## A table of density of states near the Fermi level and Fermi velocity for crystals of space group P4/mmm that contain carbon

Using PBE in CP2K, we calculated the density of states near the Fermi level and Fermi velocity of 9 crystals of space group P4/mmm that contain carbon, and the results are listed below. Structure relaxation was done separately, with PBEsol, ahead of the calculations reported here. For mean atomic mass, the formula is all that is needed, so this column is not a calculated property.

| crystal | DOS within 0.2 eV of the Fermi level (states/eV per atom) | mean Fermi velocity (×10⁵ m/s) | mean atomic mass (u) |
|---|---|---|---|
| Nb2CN | 0.41 | 8.43 | 53 |
| ZrTaC2 | 0.28 | 7.66 | 74 |
| TiTaC2 | 0.29 | 6.90 | 63 |
| ZrMoC2 | 0.42 | 6.37 | 53 |
| TiMoC2 | 0.40 | 6.37 | 42 |
| TiNbC2 | 0.31 | 6.35 | 41 |
| ZrAlSiC | 0.53 | 5.66 | 40 |
| TaAlC2 | 0.23 | 4.97 | 58 |
| TiVC2 | 0.42 | 4.43 | 31 |

There is a general tendency for the density of states near the Fermi level to be lower in crystals whose mean atomic mass is higher. Exceptions exist. Take ZrMoC2: its mean atomic mass, 53 u, is higher than that of TiNbC2, 41 u. Yet its density of states near the Fermi level, 0.42 states/eV per atom, is higher than that of TiNbC2, 0.31 states/eV per atom.

Moving one element down its group gives the series TiVC2 0.42 states/eV per atom, TiNbC2 0.31 states/eV per atom, TiTaC2 0.29 states/eV per atom. The density of states near the Fermi level decreases at each step. A mean density of states near the Fermi level of 0.27 states/eV per atom applies to the 3 crystals that contain tantalum, against 0.41 states/eV per atom for all other entries.